The table below lists the band gap, energy above the bulk, ionisation energy and mean nearest-neighbour distance of 11 sheets that contain selenium, all calculated with rev-vdW-DF2 in Quantum ESPRESSO.

| crystal | form | band gap (eV) | energy above the bulk (J/m²) | ionisation energy (eV) | mean nearest-neighbour distance (Å) |
|---|---|---|---|---|---|
| As2Se3 | 2 layers | 0.71 | 0.41 | 5.381 | 2.539 |
| Hf3Se5S | 2 layers | 0.63 | 0.32 | 5.833 | 2.619 |
| ZrSe2 | single layer | 0.44 | 0.33 | 5.752 | 2.695 |
| Sn2SeS3 | 2 layers | 0.84 | 0.29 | 6.365 | 2.608 |
| ZrHf2Se5S | single layer | 0.61 | 0.31 | 5.809 | 2.632 |
| InSe | single layer | 1.64 | 0.37 | 5.612 | 2.672 |
| Bi2Se3 | 2 layers | 0.51 | 0.32 | 5.815 | 2.915 |
| WMoSe4 | single layer | 1.50 | 0.36 | 5.426 | 2.538 |
| PtSe2 | 2 layers | 0.30 | 0.43 | 5.136 | 2.524 |
| GaSe | 2 layers | 1.38 | 0.25 | 5.690 | 2.465 |
| ZrSeS | 2 layers | 0.60 | 0.33 | 6.071 | 2.608 |

The energy above the bulk ranges from 0.25 J/m² for GaSe up to 0.43 J/m² for PtSe2. As a rule of thumb, a higher energy above the bulk goes with a lower ionisation energy in this table, with some exceptions. One exception: ZrSeS has a higher energy above the bulk than GaSe (0.33 J/m² against 0.25 J/m²), while its ionisation energy is higher (6.071 eV against 5.690 eV).